The table lists minimum direct gap, electronic permittivity, minimum optical phonon frequency and formation energy for 8 crystals of two elements, calculated with PBEsol in the unnamed plane-wave code.

```
crystal        minimum direct gap (eV)  electronic relative permittivity  min. optical phonon at Γ (cm⁻¹)  formation energy (eV/atom)
Si13Ge (R3)                      1.319                             13.54                            131.2                      0.0023
MgH2 (Pnma)                      3.197                              5.99                            132.4                     -0.1587
MgH2 (rutile)                    4.395                              4.18                            181.2                     -0.2073
In2S3 (Cc)                       1.532                              6.28                             46.9                     -0.5662
GeF3 (Fm-3m)                     4.119                              2.59                            -43.9                     -2.2822
SiF3 (Fm-3m)                     4.410                              2.42                            -49.8                     -2.6091
TiO2 (Pbca)                      2.340                              7.07                            121.7                     -3.1280
Y2O3 (P-3m1)                     4.551                              4.50                            139.8                     -3.6080
```

Of all entries, Y2O3 has the largest minimum direct gap and Si13Ge the smallest minimum direct gap, at 4.551 eV and 1.319 eV. As the minimum direct gap rises, the electronic permittivity mostly falls. Y2O3 is an exception: its minimum direct gap is larger than that of GeF3 (4.551 eV against 4.119 eV), yet its electronic permittivity is higher (4.50 against 2.59). The table gives imaginary frequencies as negative values. Any such value means that the structure is not stable in this form.